Entries: 15 crystals of space group Im-3m. Columns: phonon-limited resistivity at 300 K and mean nearest-neighbour distance, as calculated with PBEsol in the unnamed code.

```
crystal  resistivity from phonons at 300 K (μΩ cm)  mean nearest-neighbour distance (Å)
V7Cu                                            36                                 2.55
V7Ru                                            28                                 2.56
V7Rh                                            25                                 2.56
Ti3Mo5                                          17                                 2.70
V7Pt                                            17                                 2.57
Ti3W5                                           16                                 2.72
W3Mo5                                            6                                 2.72
TiW7                                             5                                 2.73
V3Mo5                                            5                                 2.65
V3W5                                             4                                 2.67
Ta3Mo5                                           4                                 2.75
NbW7                                             4                                 2.74
TaW7                                             4                                 2.74
Ta3W5                                            4                                 2.76
Nb3W5                                            4                                 2.76
```

Crystals with a larger mean nearest-neighbour distance mostly have a lower phonon-limited resistivity at 300 K. TiW7 and V3W5 run against this: TiW7 has the larger mean nearest-neighbour distance (2.73 Å against 2.67 Å), yet its phonon-limited resistivity at 300 K is higher, 5 μΩ cm against 4 μΩ cm.